### Crystals that contain thallium: calculated minimum direct gaps

Here we give the minimum direct gaps for 10 crystals that contain thallium. These are calculated values, obtained with PBE in GPAW 26.7.0. All calculations start from structures previously relaxed with PBEsol. Keep in mind that the mean atomic mass is taken from the formula and is not an output of the calculations.

```
crystal,structure,minimum direct gap (eV),mean atomic mass (u)
Tl3AsSe2S,Cm,0.37,125
Tl2SnSe3,P-1,0.74,127
Y2TlCuS4,Cmcm,1.16,72
NaTlPb2I6,P4/mmm,1.37,140
NbTlO4,Cmmm,1.47,60
CaScTlN2,R3m,2.02,63
Tl4PbI6,Pbam,2.10,162
TlCl,Cmcm,2.23,120
Ba2NaTlI6,P4/mmm,2.64,126
ZnTl3Cl5,I4/mcm,3.12,95
```

ZnTl3Cl5 has the largest minimum direct gap in the set, at 3.12 eV, while the smallest minimum direct gap belongs to Tl3AsSe2S, at 0.37 eV. No clear relation between mean atomic mass and minimum direct gap shows up in this table. With almost equal mean atomic mass, 125 u for Tl3AsSe2S and 126 u for Ba2NaTlI6, the two crystals still differ clearly in minimum direct gap: 0.37 eV and 2.64 eV.